The 13 point defects in crystals that contain sodium in the table below were treated with PBE in Quantum ESPRESSO 7.5, and their calculated change in volume per atom, maximum atomic spin moment and distance to the site's neighbours are listed.

| crystal | crystal structure | defect | change in volume (%) | max. spin moment of an atom (μB) | mean distance to neighbours (Å) |
|---|---|---|---|---|---|
| NaScAg2As2 | P-62m | Zr-doped, cell of 36 atoms | 0.06 | 0.22 | 3.22 |
| KNaLi2Se2 | P4mm | 12.5% P, +1% biaxial strain in the (001) plane | 0.11 | 0.40 | 2.63 |
| NaYZnN2 | I4mm | Al-doped, cell of 25 atoms | 0.14 | 0.06 | 1.78 |
| Na5MnO4 | Pmn2_1 | 6.25% N | 0.50 | 2.78 | 1.73 |
| Na2ScPCO7 | P2_1/m | Ge-doped, cell of 48 atoms | 0.58 | 0.07 | 1.77 |
| Na2CuAgO4 | P-1 | N-doped, cell of 24 atoms | 0.73 | 0.58 | 1.92 |
| NaAlO2 | R-3m | Pb-doped, +1.2% biaxial strain in the (0001) plane, cell of 28 atoms | 2.34 | 0.15 | 2.25 |
| NaLiSi2Ge2N6 | Cm | 16.7% C | 2.59 | 0.41 | 1.88 |
| Na4Br3Cl | Pm-3m | 16.7% Te | 3.80 | 0.50 | 3.10 |
| NaLiNb2O6 | R3 | Hg-doped, cell of 40 atoms | 4.24 | 0.24 | 2.63 |
| NaAgN2O4 | Cm | 25% C | 4.56 | 0.14 | 1.24 |
| NaCoO2 | R-3m | 7.14% Cl | 5.33 | 0.27 | 2.23 |
| Cs2NaYF6 | Fm-3m | 16.7% S | 13.01 | 0.68 | 2.77 |

No clear relationship between the distance to the site's neighbours and the maximum atomic spin moment is apparent in this table. Na5MnO4 with 6.25% N shows the largest maximum atomic spin moment (2.78 μB) and Al-doped NaYZnN2 the smallest (0.06 μB).